The table collects the calculated elastic constant C11, bulk modulus and elastic constant C44 of 10 crystals that contain vanadium, obtained with PBEsol as implemented in the unnamed code.

| crystal | C11 (GPa) | bulk modulus (GPa) | C44 (GPa) |
|---|---|---|---|
| TiVC (R3m) | 334 | 183 | 20.1 |
| V3Al2WC2 (P3m1) | 366 | 193 | 158.4 |
| V6CoRh (Pm-3) | 436 | 233 | 95.9 |
| VMn2Si (Heusler) | 408 | 252 | 160.3 |
| TaV6 (I4/mmm) | 288 | 198 | 25.4 |
| TaVC (P3m1) | 472 | 249 | 98.4 |
| HfV2 (cubic Laves) | 162 | 156 | 4.3 |
| KBaV2O6 (Fm-3m) | 345 | 193 | 135.2 |
| TiVCN (P4mm) | 560 | 303 | 177.4 |
| NbVN2 (P3m1) | 270 | 245 | 31.6 |

Crystals with a higher elastic constant C44 tend to have a higher elastic constant C11 as well. An exception to this tendency is provided by V3Al2WC2 and V6CoRh: V3Al2WC2 has the higher elastic constant C44 of the two (158.4 GPa against 95.9 GPa), yet its elastic constant C11 (366 GPa) is lower than that of V6CoRh (436 GPa). Values of the elastic constant C11 range from 162 GPa for HfV2 to 560 GPa for TiVCN.